We calculated the band gap and effective hole mass of 9 crystals of space group Amm2 that contain oxygen with r2SCAN as implemented in GPAW, and the values are collected in the table. The mean atomic mass column was determined from the composition alone and did not depend on the calculations.

| crystal | band gap (eV) | hole mass (mₑ) | mean atomic mass (u) |
|---|---|---|---|
| Ti2SnPbO6 | 1.8 | 0.5 | 51.8 |
| SnPbO3 | 1.9 | 1.0 | 74.8 |
| NbPb2BiO6 | 2.0 | 0.7 | 81.2 |
| SrCaTi2O6 | 2.5 | 1.2 | 31.9 |
| ZrTiPb2O6 | 3.1 | 0.6 | 64.9 |
| KScHf2O6 | 3.9 | 1.8 | 53.7 |
| NaLaZr2O6 | 4.0 | 1.5 | 44.0 |
| KLaHf2O6 | 4.1 | 1.4 | 63.1 |
| KHf2BiO6 | 4.1 | 1.8 | 70.1 |

In most cases, a larger effective hole mass was accompanied by a larger band gap. The trend was broken by KScHf2O6 and KLaHf2O6: although the effective hole mass was larger for KScHf2O6 (1.8 mₑ) than for KLaHf2O6 (1.4 mₑ), the band gap of KScHf2O6 was smaller, at 3.9 eV against 4.1 eV. SnPbO3 and ZrTiPb2O6 were also an exception: SnPbO3 had the larger effective hole mass (1.0 mₑ against 0.6 mₑ), yet its band gap was smaller than that of ZrTiPb2O6 (1.9 eV against 3.1 eV). Grouping the crystals showed that the 4 that contain lead had an average effective hole mass of 0.7 mₑ, while the remaining ones had an average of 1.5 mₑ.

The calculations say nothing about whether each of these crystals can be prepared. Some have only been proposed in theory.